# Computed maximum zone-centre phonon frequency without LO shift, c-axis phonon-limited resistivity at 300 K and elastic constant C11 for crystals of four elements

Here we look at 13 crystals of four elements. For each one, PBEsol calculations in the unnamed code gave the maximum zone-centre phonon frequency without LO shift, c-axis phonon-limited resistivity at 300 K and elastic constant C11 shown in the table.

```
crystal     structure  max. phonon at Γ, no LO shift (cm⁻¹)  c-axis phonon-limited resistivity at 300 K (μΩ cm)  C11 (GPa)
TiNbPtRu         P4mm                                296.10                                               51.71        359
BaIn2AuGe        I4mm                                188.52                                               50.45         77
AgAuPd2Sn2      P-3m1                                171.53                                               36.05        183
Nb2WCN2         P-6m2                                691.56                                              174.04        590
Nb2W2CN3         P3m1                                716.62                                               75.91        641
TiNbCN         I4_1md                                667.44                                               38.97        678
Ti4AlSiN2       P-6m2                                612.79                                               46.61        314
HfAlCoRh         P4mm                                352.59                                               41.44        230
TaVMoP3           P-6                                403.36                                               16.59        314
HfTi2C2N        P-3m1                                671.57                                               15.70        529
CuAgRhIr         P3m1                                242.52                                               12.90        387
Al3NiCuPt        P4mm                                366.67                                               17.42        190
SrCuPdGe2       I-4m2                                215.36                                               17.99        150
```

Among these crystals, AgAuPd2Sn2 has the lowest maximum zone-centre phonon frequency without LO shift (171.53 cm⁻¹) and Nb2W2CN3 the highest (716.62 cm⁻¹). Compare the elastic constant C11 and maximum zone-centre phonon frequency without LO shift columns: a higher elastic constant C11 tends to go with a higher maximum zone-centre phonon frequency without LO shift.

An exception is CuAgRhIr: its elastic constant C11 is higher than that of Al3NiCuPt (387 GPa against 190 GPa), yet its maximum zone-centre phonon frequency without LO shift is lower (242.52 cm⁻¹ against 366.67 cm⁻¹). Likewise, TiNbCN has a higher elastic constant C11 than Nb2WCN2 (678 GPa and 590 GPa), while its maximum zone-centre phonon frequency without LO shift is lower (667.44 cm⁻¹ and 691.56 cm⁻¹). Averaged over the 5 crystals that contain nitrogen, the maximum zone-centre phonon frequency without LO shift is 672.00 cm⁻¹. The remaining crystals average 279.58 cm⁻¹.